Calculated band gaps for crystals that contain fluorine

Using G0W0@PBEsol in VASP, we calculated the band gaps of 17 crystals that contain fluorine, which the table below summarizes. Prior to these calculations, the structures were relaxed with PBE. No calculation enters the mean atomic mass, which is fixed by the chemical formula.

```
crystal            band gap (eV)  mean atomic mass (u)
BaZnPF (P4/nmm)              1.2                 63.17
TlAuSnF6 (P3m1)              3.8                 70.45
Rb2ScInF6 (Fm-3m)            6.3                 44.47
CaCdF4 (P4/mmm)              7.0                 38.08
BaPbF4 (R-3m)                7.0                 70.09
InF3 (ReO3 type)             7.1                 42.95
K2TiF6 (P-3m1)               8.8                 26.67
CaMgF4 (P4/mmm)              9.7                 23.40
SrF2 (fluorite)             10.0                 41.87
MgF2 (fluorite)             10.2                 20.77
AlGaF6 (R-3)                10.2                 26.34
CsRbGeF6 (F-43m)            10.2                 45.00
CaF2 (rutile)               10.3                 26.02
ScF3 (ReO3 type)            10.8                 25.49
AlF3 (R-3c)                 12.2                 20.99
NaBF4 (Cmcm)                12.6                 18.30
BeF2 (P3_121)               12.8                 15.67
```

The band gap spans from 1.2 eV for BaZnPF to 12.8 eV for BeF2. A higher mean atomic mass is, in most cases, accompanied by a smaller band gap. CsRbGeF6 departs from this trend. Its mean atomic mass is higher than that of CaCdF4 (45.00 u against 38.08 u), yet its band gap is larger (10.2 eV against 7.0 eV). A second exception is found for AlGaF6 and CaMgF4. AlGaF6 has the higher mean atomic mass of the two (26.34 u against 23.40 u), yet its band gap is larger than that of CaMgF4 (10.2 eV against 9.7 eV).